**Calculated minimum direct gap, ionisation energy and electron affinity of sheets that contain indium**

The minimum direct gap, ionisation energy and electron affinity of 6 sheets that contain indium were calculated with HSEsol in VASP 6.6.1, and the results are collected in the following table. Before these calculations, the structures were relaxed with PBE+D3(BJ), a different method.

```
crystal                           form  minimum direct gap (eV)  ionisation energy (eV)  electron affinity (eV)
ScInS3                    single layer                      1.7                     7.1                     5.7
InSe     turned 180°, Se over a hollow                      1.7                     6.1                     4.5
In2S3            turned 180°, S over S                      1.7                     7.5                     5.8
In2SeS                        2 layers                      2.0                     6.3                     4.3
GaInS2                        2 layers                      2.4                     6.8                     4.4
InS                       single layer                      2.8                     7.0                     4.3
```

Broadly speaking, the crystals with a larger electron affinity are those with a smaller minimum direct gap, though the link is a tendency rather than a rule. A case that runs against it is GaInS2, whose electron affinity of 4.4 eV exceeds the 4.3 eV of In2SeS, while its minimum direct gap of 2.4 eV is larger than the value for In2SeS, 2.0 eV.